Calculated lattice parameter a and formation energy for crystals of space group Immm that contain carbon

The table lists the lattice parameter a and formation energy of 13 crystals of space group Immm that contain carbon, calculated with PBE in VASP. The mean atomic masses are determined by the formulas, not by the calculations. A calculated result does not establish that a crystal can be made, and some of the crystals considered here exist only on paper.

```
crystal    a (Å)  formation energy (eV/atom)  mean atomic mass (u)
Ti5CN4     3.015                       -1.59                    31
Zr2HfCN2   3.263                       -1.54                    67
Zr3CN2     3.280                       -1.53                    52
Zr2NbCN2   3.244                       -1.32                    53
Nb3CN2     3.131                       -0.90                    53
Zr2TiC3    3.251                       -0.85                    44
Zr2NbC3    3.271                       -0.84                    52
Ta2NbV2C5  3.095                       -0.54                    62
Nb2VC3     3.113                       -0.46                    45
Ta2CrC3    3.127                       -0.37                    75
Ta3Mo2C5   3.125                       -0.34                    79
Er3MnC4    3.713                       -0.27                    76
Y3NiC4     3.755                       -0.24                    47
```

The table shows no clear relation between formation energy and lattice parameter a. The lattice parameter a ranges from 3.015 Å for Ti5CN4 to 3.755 Å for Y3NiC4.